Listed here are 10 crystals that contain chromium with their volume per atom, net spin moment per atom, formation energy and density. The values were calculated with PBE+D3(BJ), using GPAW 26.7.0.

\begin{tabular}{lrrrrr}
\hline
crystal & structure & volume per atom (Å³) & net moment per atom (μB) & formation energy (eV/atom) & density (g/cm³) \\
\hline
VCrS4 & P-6m2 & 15.942 & 0.1 & -0.898 & 4.0 \\
Cr4Te3Se & P4mm & 20.233 & 0.2 & -0.019 & 6.9 \\
CrBr2 & CdI2 type & 24.675 & 1.3 & -0.831 & 4.8 \\
CrBr2 & rutile & 25.240 & 1.3 & -0.850 & 4.6 \\
CrSiTe3 & R-3 & 26.021 & 0.6 & -0.192 & 5.9 \\
CrBr2 & C2/m & 26.033 & 1.3 & -0.857 & 4.5 \\
CrMoGe2Te6 & R3 & 26.247 & 0.5 & -0.078 & 6.7 \\
Cr2SiGeTe6 & R3 & 26.275 & 0.6 & -0.182 & 6.1 \\
CrGeTe3 & R-3 & 26.497 & 0.6 & -0.176 & 6.4 \\
CrI2 & Cmc2\_1 & 31.361 & 1.3 & -0.612 & 5.4 \\
\hline
\end{tabular}

The formation energy is highest for Cr4Te3Se and lowest for VCrS4, the two values being -0.019 eV/atom and -0.898 eV/atom. The sequence of the crystals is identical whether arranged by formation energy or by density. Crystals that contain tellurium, 5 in number, show a mean formation energy of -0.129 eV/atom, compared with -0.810 eV/atom for the rest.